This table holds calculated volumes per atom for 13 crystals of two elements. The method is PET-OMat-S+D3(BJ), and the program is UPET. Mean atomic masses are fixed by the formulas and need no calculation.

```
crystal,volume per atom (Å³),mean atomic mass (u)
Mg3Sb2 (P-3m1),25.255,63.3
CeO2 (fluorite),13.354,57.4
BiI (C2/m),39.346,167.9
Ga2Ru (Fddd),13.992,80.2
La2O3 (Pbcn),17.044,65.2
Nb2O5 (P2_1/m),12.957,38.0
RhSb2 (P2_1/c),21.716,115.5
GeO2 (I4_1/amd),10.652,34.9
ZnTe (zinc blende),28.206,96.5
In2O3 (Ia-3),13.407,55.5
Rb2Se (antifluorite),42.513,83.3
TaAs (I4_1md),17.084,127.9
BiCl3 (C2/m),31.300,78.8
```

The mean atomic mass is mostly higher where the volume per atom is larger. BiCl3 and TaAs break the pattern. The volume per atom of BiCl3 is larger (31.300 Å³ against 17.084 Å³), but its mean atomic mass is lower (78.8 u against 127.9 u).